The table below lists 13 films with (100) faces with their band gap, ionisation energy and electron affinity. All of these values come from PBE calculations run in CP2K. The crystal structures were relaxed beforehand with PBEsol, and these calculations start from those structures.

```
crystal         crystal structure    film  band gap (eV)  ionisation energy (eV)  electron affinity (eV)
ZrTiO4(100)                 I-4m2   3.9 Å           3.61                     7.2                    3.59
SiGeN2O(100)                 P2_1  19.2 Å           3.10                     6.9                    3.85
TaNO(100)                    C2/m  12.4 Å           2.32                     6.9                    4.60
YTaO4(100)                   P2_1   5.1 Å           3.01                     6.8                    3.77
ScAlO3(100)                  C2/m  18.5 Å           4.17                     6.5                    2.32
SrBrF(100)                 P4/nmm  10.5 Å           4.32                     5.9                    1.60
ZrHfSe4(100)                I-4m2   5.3 Å           0.79                     5.9                    5.09
Al2In3P5(100)               I-4m2   4.0 Å           1.65                     5.5                    3.84
YAgTe2(100)               P-42_1m  13.8 Å           0.88                     5.3                    4.39
Al5Sb2P3(100)               I-4m2   8.1 Å           0.61                     5.0                    4.41
Sc3Al2N5(100)                C2/m  13.3 Å           0.32                     5.0                    4.64
Al4GaAs5(100)                 I-4  13.5 Å           0.58                     4.9                    4.35
Ga2InAs2P(100)              I-4m2   8.1 Å           0.90                     4.9                    4.01
```

Roughly speaking, the crystals that have the larger band gap are also the ones with the higher ionisation energy, though there are exceptions. One pair that breaks the pattern is SrBrF(100) and TaNO(100). The band gap of SrBrF(100) is 4.32 eV and that of TaNO(100) is 2.32 eV, yet the ionisation energy of SrBrF(100), 5.9 eV, is lower than the 6.9 eV of TaNO(100). The same thing happens with ScAlO3(100) and SiGeN2O(100). ScAlO3(100) has a larger band gap than SiGeN2O(100) (4.17 eV versus 3.10 eV), and still its ionisation energy is lower, 6.5 eV compared with 6.9 eV.